This table covers 10 crystals of space group Pmm2. For each, it gives the minimum optical phonon frequency and maximum zone-centre phonon frequency without LO shift. We calculated them with MACE-MPA-0 in MACE.

<table>
<tr><th>crystal</th><th>min. optical phonon at Γ (cm⁻¹)</th><th>max. phonon at Γ, no LO shift (cm⁻¹)</th></tr>
<tr><td>ScTaSn2O6</td><td>-120.2</td><td>739</td></tr>
<tr><td>BaSrHfPbO6</td><td>-95.4</td><td>702</td></tr>
<tr><td>AlCuSn2O6</td><td>-159.1</td><td>688</td></tr>
<tr><td>Sr2ZrNbO6</td><td>-50.0</td><td>651</td></tr>
<tr><td>BaCaNb2O6</td><td>-85.2</td><td>588</td></tr>
<tr><td>GdScO3</td><td>-110.2</td><td>566</td></tr>
<tr><td>Ti2Al6Co2NiCu</td><td>81.5</td><td>379</td></tr>
<tr><td>TaWMo2P4</td><td>81.3</td><td>307</td></tr>
<tr><td>GaIn3As3P</td><td>51.6</td><td>306</td></tr>
<tr><td>Zn3Pd3As2</td><td>-28.4</td><td>170</td></tr>
</table>

In this table, the maximum zone-centre phonon frequency without LO shift of ScTaSn2O6 is the highest, at 739 cm⁻¹. That of Zn3Pd3As2 is the lowest, at 170 cm⁻¹. The maximum zone-centre phonon frequency without LO shift tends to fall as the minimum optical phonon frequency rises. When the minimum optical phonon frequency is higher, the maximum zone-centre phonon frequency without LO shift is mostly lower. Ti2Al6Co2NiCu and Zn3Pd3As2 break the pattern. The minimum optical phonon frequency is 81.5 cm⁻¹ for Ti2Al6Co2NiCu and -28.4 cm⁻¹ for Zn3Pd3As2. The maximum zone-centre phonon frequency without LO shift is 379 cm⁻¹ for Ti2Al6Co2NiCu and 170 cm⁻¹ for Zn3Pd3As2, so that of Ti2Al6Co2NiCu is higher.

The table lists imaginary frequencies as negative numbers. Any such mode means the structure is not stable as given. The calculations say nothing about whether these crystals can be made. Some of them exist only on paper.